Below are density and lattice parameter c of 7 crystals of space group I-42m, all computed with revPBE using SIESTA. The densities are probably slightly too low, as revPBE usually gives volumes slightly larger than measured.

| crystal | density (g/cm³) | c (Å) |
|---|---|---|
| Hf3NbO8 | 9.114 | 10.5315 |
| Zr2GeSnO8 | 6.000 | 10.7279 |
| RbZr2InO6 | 5.657 | 8.3590 |
| Hf3TiO8 | 8.685 | 10.5730 |
| Hf3SnO8 | 9.220 | 10.6698 |
| Zr3GeO8 | 5.731 | 10.6489 |
| ZrHf3O8 | 8.990 | 10.6027 |

No clear link between the density and the lattice parameter c appears here. With 10.7279 Å, Zr2GeSnO8 tops the table in lattice parameter c. At the bottom is RbZr2InO6, with 8.3590 Å. Although RbZr2InO6 and Zr3GeO8 nearly match in density (5.657 g/cm³ against 5.731 g/cm³), their lattice parameters c are clearly apart, 8.3590 Å against 10.6489 Å.